Survey of density and transverse speed of sound in crystals that contain tin

Each row gives the calculated density and transverse speed of sound for one of 11 crystals that contain tin. The calculations used PET-OMAD-S, run in UPET.

```
crystal     structure  density (g/cm³)  transverse speed of sound (km/s)
Li2MoSnO6          R3              5.2                               4.0
Sc3SnB          Pm-3m              4.5                               3.9
Mg2SnS3         P-3m1              3.7                               3.3
Si5Ge7Sn2        Imm2              4.6                               2.8
GeSn4PbSe6       C2/m              6.6                               2.0
CdSnSb2         I-42d              5.8                               1.9
HgSnAsN          P3m1              7.7                               1.9
Cu2AuSn          Ama2             11.7                               1.5
InAg6Sn        P4/mmm             10.2                               1.4
AgAuSn         I4/mmm             11.9                               1.3
HgSnTeSe          R3m              8.3                               1.2
```

No crystal in the table exceeds the transverse speed of sound of Li2MoSnO6, which is 4.0 km/s. None falls below that of HgSnTeSe, which is 1.2 km/s. Where the transverse speed of sound is higher, the density is mostly lower. The trend does not hold for Li2MoSnO6 against Mg2SnS3. Although Li2MoSnO6 has a higher transverse speed of sound, 4.0 km/s compared with 3.3 km/s, its density of 5.2 g/cm³ is higher than the 3.7 g/cm³ of Mg2SnS3. Likewise, the transverse speed of sound of Cu2AuSn is higher than that of HgSnTeSe (1.5 km/s against 1.2 km/s), but its density, at 11.7 g/cm³, is higher than that of HgSnTeSe (8.3 g/cm³).